Listed below are 7 films with (010) faces together with their surface energy and work function, as calculated in the unnamed code at the PBEsol level.

| crystal | crystal structure | film | surface energy (J/m²) | work function (eV) |
|---|---|---|---|---|
| ZrTiSi4(010) | Amm2 | 5.4 Å | 2.24 | 4.44 |
| ZrTa(010) | Cmmm | 11.9 Å | 1.80 | 4.09 |
| HfTiSiGe(010) | Pm | 16.5 Å | 1.86 | 3.85 |
| NbSn2(010) | Fddd | 9.8 Å | 1.31 | 3.99 |
| Al6CoNiRu4(010) | Cmmm | 6.2 Å | 2.46 | 4.90 |
| MnFe2Co2(010) | Imm2 | 3.5 Å | 3.07 | 4.68 |
| LiTi2O4(010) | Imm2 | 6.0 Å | 0.87 | 2.63 |

The work function and the surface energy tend to rise together: a larger work function mostly goes with a higher surface energy. One case running against this is ZrTa(010), whose work function (4.09 eV) exceeds that of HfTiSiGe(010) (3.85 eV) while its surface energy (1.80 J/m²) is lower than that of HfTiSiGe(010) (1.86 J/m²). For the work function, the extremes are Al6CoNiRu4(010) (4.90 eV) and LiTi2O4(010) (2.63 eV), the former being the largest and the latter the smallest. The mean work function is 3.64 eV among the 3 crystals that contain titanium and 4.42 eV among those that do not.